Computed electron affinity, ionisation energy and net spin moment per atom of selected films that contain fluorine

The table lists the electron affinity, ionisation energy and net spin moment per atom of 10 films that contain fluorine, calculated with PBEsol in VASP.

| crystal | crystal structure | film | electron affinity (eV) | ionisation energy (eV) | net moment per atom (μB) |
|---|---|---|---|---|---|
| K2MnF4(001) | I4/mmm | 13.1 Å | 1.052 | 2.07 | 0.71 |
| EuF2(111) | fluorite | 6.6 Å | 1.814 | 1.84 | 2.33 |
| MnF2(001) | rutile | 5.0 Å | 3.082 | 4.60 | 1.67 |
| AmRbO2F2(11-20) | R-3m | 6.3 Å | 3.544 | 3.61 | 0.67 |
| Li2MnO2F(010) | Cc | 4.4 Å | 3.652 | 4.08 | 0.67 |
| BaNiF4(010) | Cmc2_1 | 21.6 Å | 5.154 | 5.78 | 0.33 |
| MnZnCl2F2(100) | Cmmm | 13.6 Å | 5.393 | 6.29 | 0.83 |
| CdCoF4(010) | Cmmm | 6.9 Å | 5.437 | 5.51 | 0.50 |
| CoF2(100) | rutile | 9.2 Å | 5.718 | 5.91 | 1.00 |
| NaCoF4(010) | Cmmm | 14.2 Å | 7.239 | 7.38 | 0.67 |

The ionisation energy tends to increase with the electron affinity: crystals whose electron affinity is larger mostly have a higher ionisation energy. Although the electron affinity of EuF2(111) (1.814 eV) is larger than that of K2MnF4(001) (1.052 eV), the ionisation energy of EuF2(111) (1.84 eV) is lower than that of K2MnF4(001) (2.07 eV). Among the listed crystals, the ionisation energy is highest for NaCoF4(010) (7.38 eV) and lowest for EuF2(111) (1.84 eV). Grouping the table by whether the crystals contain cobalt gives a mean ionisation energy of 6.27 eV for those 3 crystals and 4.04 eV for the others.